We calculated the density of states near the Fermi level, work function and net spin moment per atom of 12 films with (0001) faces with PBE. The calculations were run in VASP, and the results are collected in the table below.

```
crystal        crystal structure                     film  DOS within 0.2 eV of the Fermi level (states/eV per atom)  work function (eV)  net moment per atom (μB)
NiIr2(0001)                    –  13 Å, Ir at the surface                                                      1.457                 5.5                       0.2
Fe3Re(0001)             P6_3/mmc                    4.0 Å                                                      1.296                 5.1                       0.6
Co3W(0001)              P6_3/mmc                    4.1 Å                                                      1.142                 5.0                       0.5
FeCo2(0001)            CdI2 type                   18.5 Å                                                      1.198                 4.9                       2.0
Co(0001)                     hcp                   12.1 Å                                                      0.866                 4.9                       1.7
Co2Cu(0001)                    –  12 Å, Cu at the surface                                                      0.758                 4.9                       1.1
Co5Ni2(0001)                   –  14 Å, Ni at the surface                                                      1.101                 4.9                       1.3
NiPdRh(0001)                   –  14 Å, Ni at the surface                                                      1.913                 4.6                       0.6
Fe3CoNi(0001)                  –   8 Å, Ni at the surface                                                      0.875                 4.4                       2.1
Fe2Ni(0001)                P-3m1                    4.9 Å                                                      0.887                 4.1                       2.1
Fe3Ni2(0001)                R-3m                   12.3 Å                                                      1.291                 3.8                       1.9
Sm(0001)                     hcp                    6.1 Å                                                      7.411                 2.9                       6.5
```

The work function ranges from 2.9 eV for Sm(0001) to 5.5 eV for NiIr2(0001). As a rule, crystals with a larger work function have a smaller net spin moment per atom, though the tendency is not strict. FeCo2(0001) and NiPdRh(0001) show an exception. The work function is larger for FeCo2(0001) (4.9 eV, against 4.6 eV for NiPdRh(0001)), yet the net spin moment per atom of FeCo2(0001) is larger: 2.0 μB against 0.6 μB.